## Table of density, formation energy and mean nearest-neighbour distance for crystals that contain cobalt

Here are 10 crystals that contain cobalt with their density, formation energy and mean nearest-neighbour distance, calculated with LDA using the unnamed code. As for the mean atomic mass, that is taken from the formula rather than calculated.

```
crystal,structure,mean atomic mass (u),density (g/cm³),formation energy (eV/atom),mean nearest-neighbour distance (Å)
Ti2TaCo6Pt3,Pmm2,101.3,13.8,-0.53,2.5171
FeCoPdPtB4,P1,57.4,10.8,-0.27,1.9538
CoPd2W2Si4,P3m1,83.5,9.5,0.04,2.3710
CoGe,P2_13,65.8,9.4,-0.33,2.3396
Mn4Co3Ni,P4/mmm,56.9,8.7,0.14,2.4126
CoIr2RuSi8,P2/m,64.1,7.5,-0.50,2.3323
Co2CuSe4,spinel,71.0,7.1,-0.38,2.3212
CoAs6Te2,P-62m,84.9,7.0,0.20,2.6080
CaMgCo4O8,Amm2,30.6,5.9,-1.80,1.8988
Co3RuSi8,Cmmm,41.9,5.4,-0.53,2.2886
```

There is a tendency for a higher mean atomic mass to come with a larger mean nearest-neighbour distance. Co2CuSe4 and Mn4Co3Ni go the other way. The mean atomic mass is 71.0 u for Co2CuSe4 and 56.9 u for Mn4Co3Ni, so higher for Co2CuSe4, but the mean nearest-neighbour distance of Co2CuSe4 is smaller, 2.3212 Å against 2.4126 Å.

In terms of mean nearest-neighbour distance, the range runs from 1.8988 Å for CaMgCo4O8 up to 2.6080 Å for CoAs6Te2. With 57.4 u for FeCoPdPtB4 and 56.9 u for Mn4Co3Ni, the mean atomic mass is close, but the mean nearest-neighbour distance comes out at 1.9538 Å and 2.4126 Å respectively.